Calculations with PBEsol, run in VASP, provide the Fermi velocity, mean nearest-neighbour distance and formation energy of the 19 crystals of space group R-3m in the table below. The mean atomic mass in the table follows from the formula rather than from the calculations.

\begin{tabular}{lrrrr}
\hline
crystal & mean Fermi velocity (×10⁵ m/s) & mean nearest-neighbour distance (Å) & formation energy (eV/atom) & mean atomic mass (u) \\
\hline
InBi & 11.3 & 3.4070 & 0.055 & 161.9 \\
GaInTe2 & 9.4 & 2.9692 & -0.251 & 109.9 \\
ZnCdTe2 & 5.8 & 2.8829 & -0.201 & 108.2 \\
TlAgSe2 & 5.7 & 2.7762 & -0.146 & 117.5 \\
AgIr & 3.4 & 2.7322 & 0.361 & 150.0 \\
NbNi & 4.3 & 2.6920 & 0.129 & 75.8 \\
MnW3 & 4.5 & 2.6656 & 0.113 & 151.6 \\
TiMo & 4.2 & 2.6583 & 0.173 & 71.9 \\
LiCu & 8.9 & 2.5667 & 0.023 & 35.2 \\
CdSi2 & 11.5 & 2.5571 & 0.270 & 56.2 \\
LiNbP2 & 4.0 & 2.5339 & -0.595 & 40.4 \\
NbVSi2 & 3.8 & 2.4516 & -0.160 & 50.0 \\
CoNi2Cu & 3.1 & 2.4410 & 0.015 & 60.0 \\
MnFe3 & 2.7 & 2.3892 & 0.058 & 55.6 \\
Nb2AlC & 4.2 & 2.3459 & -0.491 & 56.2 \\
Nb2AlN & 2.6 & 2.3456 & -0.725 & 56.7 \\
Cr2SeO & 3.0 & 2.3184 & -0.502 & 49.7 \\
HfTiO2 & 4.1 & 2.1736 & -2.363 & 64.6 \\
AlHgO2 & 3.6 & 2.1424 & -1.863 & 64.9 \\
\hline
\end{tabular}

As a rule, the Fermi velocity is higher where the mean nearest-neighbour distance is larger. AgIr runs against this tendency: its mean nearest-neighbour distance is larger than that of Nb2AlC (2.7322 Å against 2.3459 Å), yet its Fermi velocity is lower (3.4 ×10⁵ m/s against 4.2 ×10⁵ m/s). TlAgSe2 and CdSi2 also break the tendency: TlAgSe2 has the larger mean nearest-neighbour distance, 2.7762 Å against 2.5571 Å, but its Fermi velocity of 5.7 ×10⁵ m/s is lower than the 11.5 ×10⁵ m/s of CdSi2. The lowest Fermi velocity belongs to Nb2AlN (2.6 ×10⁵ m/s), the highest Fermi velocity to CdSi2 (11.5 ×10⁵ m/s).